Here you find 14 crystals that contain aluminium, each with its maximum zone-centre phonon frequency without LO shift and formation energy. These numbers come from PET-OMat-S calculations run in UPET.

| crystal | structure | max. phonon at Γ, no LO shift (cm⁻¹) | formation energy (eV/atom) |
|---|---|---|---|
| AlBSb2 | P3m1 | 512 | 0.318 |
| MnAl2RePb2 | P-4m2 | 302 | 0.211 |
| BeAl2C2 | P-3m1 | 688 | 0.203 |
| Al7In | P4/mmm | 288 | 0.081 |
| Al13Co2Pb | Amm2 | 359 | 0.072 |
| MgAl2 | CdI2 type | 266 | 0.040 |
| TiTaAl9Ni | Fmm2 | 376 | -0.261 |
| NbAlRhMo | P4mm | 314 | -0.341 |
| Cr4AlN3 | P6_3/mmc | 595 | -0.412 |
| Y2AlGaNi8 | Cmmm | 401 | -0.509 |
| AlGa7Pt4 | Amm2 | 248 | -0.615 |
| Al4Ni3Pt | Pm | 376 | -0.672 |
| Al3CuPd3Pt | P4mm | 308 | -0.753 |
| Al4NiPt2Ru | Cmmm | 390 | -0.838 |

There is no clear connection between the maximum zone-centre phonon frequency without LO shift and the formation energy of these crystals. If you take only the 4 crystals that contain platinum, the mean formation energy is -0.720 eV/atom, compared with -0.060 eV/atom for the rest. The formation energy is highest for AlBSb2 (0.318 eV/atom) and lowest for Al4NiPt2Ru (-0.838 eV/atom).